The mean nearest-neighbour distance, formation energy and maximum atomic spin moment of crystals that contain ruthenium

For this report, the mean nearest-neighbour distance, formation energy and maximum atomic spin moment of 13 crystals that contain ruthenium were calculated with PBEsol using Quantum ESPRESSO, and the results are collected in the following table.

| crystal | structure | mean nearest-neighbour distance (Å) | formation energy (eV/atom) | max. spin moment of an atom (μB) |
|---|---|---|---|---|
| CuRu3 | Cu3Au type | 2.6400 | 0.39 | 0.418 |
| Ti2CoCu2Pt2Ru | Pmmm | 2.5792 | -0.50 | 0.120 |
| AlCo2Ru | Heusler | 2.5015 | -0.12 | 1.499 |
| Co3Ru | R-3m | 2.4626 | 0.16 | 1.744 |
| Cu2Ru | antifluorite | 2.4416 | 0.99 | 1.200 |
| NiPt2RuSi4 | Pm | 2.3785 | -0.68 | 0.169 |
| Ba2NbRuO6 | P4/mmm | 2.1524 | -2.49 | 0.591 |
| RuPbO3 | I4/mcm | 2.0940 | -1.03 | 0.704 |
| SrRu2PbO6 | Imm2 | 2.0809 | -1.46 | 0.847 |
| SrCaTiRuO6 | Pmmm | 2.0804 | -2.57 | 0.069 |
| SrCaRu2O6 | Imm2 | 2.0508 | -1.89 | 0.959 |
| CaZrRu2O6 | R32 | 2.0325 | -1.96 | 0.528 |
| AlRu2O4 | spinel | 1.8757 | -1.29 | 0.386 |

Of all the crystals in the table, Cu2Ru has the highest formation energy at 0.99 eV/atom, while SrCaTiRuO6 has the lowest formation energy at -2.57 eV/atom. There is a tendency in the table for a larger mean nearest-neighbour distance to go together with a higher formation energy, even if not every crystal fits it.

Not all crystals fit this pattern, as the case of Ba2NbRuO6 and AlRu2O4 shows: the mean nearest-neighbour distance of Ba2NbRuO6 is larger (2.1524 Å against 1.8757 Å), while its formation energy is lower (-2.49 eV/atom against -1.29 eV/atom). Taking only the 7 crystals that contain oxygen, the mean formation energy is -1.81 eV/atom, while for the remaining crystals it is 0.04 eV/atom. The crystals RuPbO3 and SrCaTiRuO6 show that a similar mean nearest-neighbour distance does not mean a similar formation energy, since their mean nearest-neighbour distance values are 2.0940 Å and 2.0804 Å but their formation energy values are -1.03 eV/atom and -2.57 eV/atom.